Below are the density and mean nearest-neighbour distance of 10 crystals that contain platinum. None of these values is measured: each was calculated with rev-vdW-DF2, using VASP.

```
crystal             density (g/cm³)  mean nearest-neighbour distance (Å)
CdPtCl6 (R-3m)                  3.7                               2.3830
ZrPtS4 (P-3m1)                  5.6                               2.4825
ZrPtS4 (P2/m)                   5.6                               2.4601
Hf2PtSe2S4 (P-3m1)              7.1                               2.5239
PtMoSe4 (P-3m1)                 8.0                               2.5457
Pt2Se3S (P-3m1)                 9.1                               2.4799
PdPtSe2 (R3m)                   9.7                               2.4592
PtTeSe (P-3m1)                  9.7                               2.6250
Cu2AgPt (I4/mmm)               12.8                               2.6484
Ni3Pt2Ru3 (P4mm)               13.9                               2.5991
```

The highest density here is that of Ni3Pt2Ru3, 13.9 g/cm³, and the lowest is found for CdPtCl6, 3.7 g/cm³. The mean nearest-neighbour distance and the density broadly move together. A crystal with a larger mean nearest-neighbour distance will usually have a higher density, though not always. Compare Hf2PtSe2S4 with PdPtSe2: Hf2PtSe2S4 has the larger mean nearest-neighbour distance (2.5239 Å against 2.4592 Å) but the lower density (7.1 g/cm³ against 9.7 g/cm³). Compare ZrPtS4 (P2/m) and PdPtSe2. Their mean nearest-neighbour distances are close, 2.4601 Å and 2.4592 Å, yet their densities are not: 5.6 g/cm³ for ZrPtS4 (P2/m) against 9.7 g/cm³ for PdPtSe2. Of the crystals in the table, 4 contain sulfur. Their mean density is 6.8 g/cm³, whereas that of the rest is 9.6 g/cm³.